The table lists the band gap, effective hole mass and effective electron mass of 10 crystals that contain chlorine, calculated with PBEsol in VASP.

| crystal | band gap (eV) | hole mass (mₑ) | electron mass (mₑ) |
|---|---|---|---|
| Cs4ZnCl6 (Im-3m) | 3.91 | 2.65 | 0.50 |
| Rb4HCl3 (P4/mmm) | 3.10 | 1.86 | 0.50 |
| CsPbBrCl2 (Pmn2_1) | 3.00 | 1.69 | 0.72 |
| La2I2NCl (P-4m2) | 1.09 | 1.62 | 0.64 |
| NaAgCl2 (Amm2) | 1.54 | 1.47 | 0.30 |
| Cd4CCl4 (I4/mmm) | 0.56 | 1.26 | 0.13 |
| Mg6P3Br2Cl (R32) | 0.88 | 0.60 | 0.25 |
| K2AgSbCl6 (Fm-3m) | 1.07 | 0.35 | 0.35 |
| CsSnI2Cl (Pmmm) | 1.51 | 0.33 | 0.78 |
| CsTlSn2Cl6 (P4/mmm) | 0.55 | 0.06 | 0.14 |

Crystals with a larger effective hole mass tend to have a larger band gap as well. Exceptions exist. One is Cd4CCl4, whose effective hole mass of 1.26 mₑ is larger than the 0.33 mₑ of CsSnI2Cl, while its band gap of 0.56 eV is smaller than the 1.51 eV of CsSnI2Cl. Values of band gap range from 0.55 eV for CsTlSn2Cl6 to 3.91 eV for Cs4ZnCl6.